# Results for the net spin moments per atom of crystals that contain manganese

The table lists the net spin moments per atom of 8 crystals that contain manganese, calculated with r2SCAN in GPAW. Prior to these calculations, the structures were relaxed with PBEsol. Values of the mean atomic mass were taken from the formula of each crystal rather than from the calculations. Whether every crystal considered here can be synthesised was not addressed by these calculations, and some of them are known only in theory.

| crystal | structure | net moment per atom (μB) | mean atomic mass (u) |
|---|---|---|---|
| Mg2Mn3AlSe8 | R-3m | 0.86 | 62.3 |
| TaMnGa2 | Cmmm | 0.79 | 93.8 |
| MnBe3CdAu3 | R3 | 0.00 | 98.2 |
| MnNiSi | P6_3/mmc | 0.97 | 47.2 |
| MnInNi2 | Heusler | 1.18 | 71.8 |
| MnTe | NiAs type | 0.00 | 91.3 |
| Mn4Co2SiPb | P-4m2 | 1.85 | 71.6 |
| Mg2Mn3AlTe8 | R-3m | 0.86 | 90.1 |

A close match in mean atomic mass between MnTe (91.3 u) and Mg2Mn3AlTe8 (90.1 u) was not reflected in the net spin moment per atom, which was 0.00 μB and 0.86 μB, respectively. In general, a higher mean atomic mass went together with a smaller net spin moment per atom, although not in every case. The tendency did not hold for MnInNi2 compared with Mg2Mn3AlSe8: with a higher mean atomic mass (71.8 u against 62.3 u), MnInNi2 had a larger net spin moment per atom, 1.18 μB against 0.86 μB.